We list 12 crystals of space group R32 that contain oxygen in the table below. Each row shows the lattice parameter a, effective electron mass, effective hole mass and minimum direct gap of one crystal. These values were computed with r2SCAN in the unnamed code.

| crystal | a (Å) | electron mass (mₑ) | hole mass (mₑ) | minimum direct gap (eV) |
|---|---|---|---|---|
| KLiTa2O6 | 5.503 | 0.5 | 2.2 | 3.047 |
| YTlO3 | 5.743 | 0.3 | 1.9 | 1.751 |
| LuAlO3 | 5.253 | 0.4 | 1.7 | 4.987 |
| SrSc2SnO6 | 5.626 | 0.5 | 1.6 | 2.024 |
| ZrAl2PbO6 | 5.296 | 1.3 | 1.3 | 3.077 |
| HfAl2PbO6 | 5.290 | 0.9 | 1.3 | 3.624 |
| ScAl2BiO6 | 5.246 | 0.5 | 1.3 | 2.995 |
| BaZrAl2O6 | 5.345 | 1.9 | 1.1 | 3.552 |
| BaTiAl2O6 | 5.286 | 1.1 | 1.0 | 1.972 |
| CaHfAl2O6 | 5.199 | 0.8 | 1.0 | 4.562 |
| MgZrAl2O6 | 5.102 | 0.8 | 0.9 | 4.389 |
| ScBiO3 | 5.720 | 2.8 | 0.8 | 2.643 |

LuAlO3 has the largest minimum direct gap in the table, at 4.987 eV. YTlO3 has the smallest, at 1.751 eV. The table shows a tendency. The lattice parameter a mostly falls as the minimum direct gap grows.

KLiTa2O6 and BaTiAl2O6 go against this tendency. The minimum direct gap of KLiTa2O6 is larger, at 3.047 eV against 1.972 eV. Yet its lattice parameter a is larger, at 5.503 Å against 5.286 Å. 8 crystals in the table contain aluminium. Their mean minimum direct gap is 3.645 eV. The mean for the other crystals is 2.366 eV.